Minimum direct gap, electron affinity and ionisation energy in films with (11-20) faces

I ran PBE calculations in GPAW with local orbitals on 6 films with (11-20) faces to get their minimum direct gap, electron affinity and ionisation energy. The table gives the results. The crystal structures were relaxed beforehand with r2SCAN, not with the method used here.

| crystal | crystal structure | film | minimum direct gap (eV) | electron affinity (eV) | ionisation energy (eV) |
|---|---|---|---|---|---|
| Si3Ge(11-20) | R3m | 3.9 Å, H-capped | 2.232 | 2.736 | 4.969 |
| ZnCd2TeSe2(11-20) | P3m1 | 4.4 Å | 2.215 | 3.361 | 5.576 |
| Ba2PCl(11-20) | R-3m | 9.2 Å | 1.244 | 1.786 | 2.994 |
| SrGaSiH(11-20) | P3m1 | 8.4 Å | 0.730 | 3.362 | 3.911 |
| MgGeN2(11-20) | R3m | 4.8 Å | 0.710 | 4.450 | 5.108 |
| CaCd2P2(11-20) | P-3m1 | 6.5 Å | 0.493 | 4.011 | 4.505 |

In this set the minimum direct gap is smallest for CaCd2P2(11-20) (0.493 eV) and largest for Si3Ge(11-20) (2.232 eV). As a rule, a larger electron affinity goes with a smaller minimum direct gap in this table. Compare Si3Ge(11-20) with Ba2PCl(11-20): the first has the larger electron affinity (2.736 eV against 1.786 eV) and still the larger minimum direct gap (2.232 eV against 1.244 eV). I note that ZnCd2TeSe2(11-20) and SrGaSiH(11-20) share nearly the same electron affinity (3.361 eV, 3.362 eV) but differ clearly in minimum direct gap (2.215 eV, 0.730 eV).